Each row below is one of 12 crystals of space group P6_3/mmc, with its density and mean nearest-neighbour distance as calculated by GPAW 26.7.0 using LDA.

```
crystal	density (g/cm³)	mean nearest-neighbour distance (Å)
YTaN2	10.731	2.233
Ni2Si	7.771	2.290
BaCuP	5.837	2.667
GaCuO2	6.358	1.866
RbAuTe	7.260	3.010
V2PC	5.674	2.124
AlCuO2	5.247	1.853
NaAuTe	7.781	2.880
NiSb	7.617	2.451
ReB2	13.072	1.937
MgO	3.129	1.994
WO2	10.733	2.015
```

If you sort by density, ReB2 comes out on top with 13.072 g/cm³, while MgO sits at the bottom with 3.129 g/cm³. We see no clear connection between density and mean nearest-neighbour distance across these crystals. Grouping the rows helps here: the crystals that contain copper, 3 in all, have a mean density of 5.814 g/cm³, and the others have a mean of 8.196 g/cm³. Similar density does not guarantee similar mean nearest-neighbour distance: Ni2Si has 7.771 g/cm³ and 2.290 Å, while NaAuTe has 7.781 g/cm³ and 2.880 Å.